Computed densities of states near the Fermi level of crystals of space group P4/mmm

Let's look at 8 crystals of space group P4/mmm. We use CP2K with PBEsol to calculate their densities of states near the Fermi level, and the table sums them up. We take the crystal structures as relaxed beforehand with r2SCAN, and compute everything here on top of them. The formula alone fixes the mean atomic mass, so that column needs no calculation.

| crystal | mean atomic mass (u) | DOS within 0.2 eV of the Fermi level (states/eV per atom) |
|---|---|---|
| Ba2TiNbO6 | 51.14 | 0.2 |
| Ba2HfNbO6 | 64.21 | 0.2 |
| Ba2ZrNbO6 | 55.48 | 0.2 |
| NaLaNb2O6 | 44.37 | 0.3 |
| YAl2InAs4 | 69.67 | 0.3 |
| Ta2Al5Ru | 74.73 | 0.5 |
| HfNbMo2N4 | 64.92 | 0.6 |
| NbCo6W | 78.79 | 1.0 |

When the density of states near the Fermi level goes up, the mean atomic mass mostly goes up with it. Take NaLaNb2O6 and Ba2HfNbO6. The density of states near the Fermi level of NaLaNb2O6 is higher, 0.3 states/eV per atom against 0.2 states/eV per atom, but its mean atomic mass, 44.37 u, is lower than that of Ba2HfNbO6, 64.21 u. Group the 4 crystals that contain oxygen together, and their mean density of states near the Fermi level comes to 0.2 states/eV per atom. The rest come to 0.6 states/eV per atom.